# Effective hole mass, mean nearest-neighbour distance and effective electron mass calculated for crystals that contain tantalum

For each of 13 crystals that contain tantalum, the following table gives the effective hole mass, mean nearest-neighbour distance and effective electron mass as calculated with LDA in the unnamed plane-wave code.

```
crystal              hole mass (mₑ)  mean nearest-neighbour distance (Å)  electron mass (mₑ)
TaSn2BiO6 (I4/m)                0.5                                2.113               0.355
TaPb2BiO6 (I4/m)                0.4                                2.127               0.377
TaPb2BiO6 (Amm2)                0.6                                2.051               0.499
Sr2TaBiO6 (I4/m)                0.4                                2.119               0.597
Ta3SbO10 (Pmm2)                 1.9                                1.917               0.615
Cs2RbTaSe8 (I-42m)              1.1                                2.622               0.625
RbLiTaNbO6 (R3m)                1.6                                1.997               0.676
Ca2TaBiO6 (I4/m)                0.5                                2.088               0.683
TaNbO5 (Pmc2_1)                 4.6                                1.845               0.687
Cs2RbTaS8 (I-42m)               1.4                                2.395               0.711
CsLiTaNbO6 (R3m)                1.6                                2.000               0.836
Na2Li2TaNb3O12 (R3)             2.4                                1.951               1.240
LuTaO4 (Pc)                     2.4                                1.942               1.609
```

There is a general tendency for the effective electron mass to be larger where the effective hole mass is larger. This does not hold for Ta3SbO10 compared with Ca2TaBiO6. With a larger effective hole mass, 1.9 mₑ versus 0.5 mₑ, Ta3SbO10 nonetheless has a smaller effective electron mass, 0.615 mₑ versus 0.683 mₑ. Likewise, TaSn2BiO6 shows the larger effective hole mass when compared with Sr2TaBiO6 (0.5 mₑ and 0.4 mₑ, respectively), but its effective electron mass is smaller (0.355 mₑ against 0.597 mₑ).